Calculated band gaps of crystals that contain hafnium

The band gaps of the 18 crystals that contain hafnium in the following table are calculated values, obtained with PBE0 as implemented in VASP 6.6.1. Each structure entered these calculations after a prior relaxation with r2SCAN. The mean atomic mass needs no calculation of the crystal and is obtained from the formula alone.

```
crystal,structure,mean atomic mass (u),band gap (eV)
Hf2Pt2SeS7,Cm,87.5,2.05
BaHf2PbO6,P4/mmm,79.8,5.45
Zr2Hf2SeS7,Cm,70.2,1.90
HfO2,C2/m,70.2,7.33
HfO2,Pbcn,70.2,7.13
BaSrHf2O6,P4/mmm,67.8,5.96
Hf2Ti2SeS7,Cm,63.0,1.45
HfZnO3,R-3,58.4,6.46
Sr2HfSnO6,I4/m,56.8,6.60
Hf2GeSnO8,Immm,56.4,4.50
ZrHfO4,I-4m2,55.6,6.46
ZrHf2TiO8,P-42m,52.0,5.80
HfTiO4,C2/m,48.4,5.59
HfTiO4,I-4m2,48.4,4.46
Zr3HfO8,I-42m,48.3,6.57
Y4Zr3HfO14,R-3m,46.9,5.27
HfSiGeSnO8,Cmm2,43.8,4.78
HfSi2GeO8,P3m1,36.3,6.60
```

The band gap is largest for HfO2 (C2/m), at 7.33 eV, and smallest for Hf2Ti2SeS7, at 1.45 eV. No consistent pattern links the band gap to the mean atomic mass among the crystals listed.

These results say nothing about whether each of the crystals can be made, and several exist only on paper.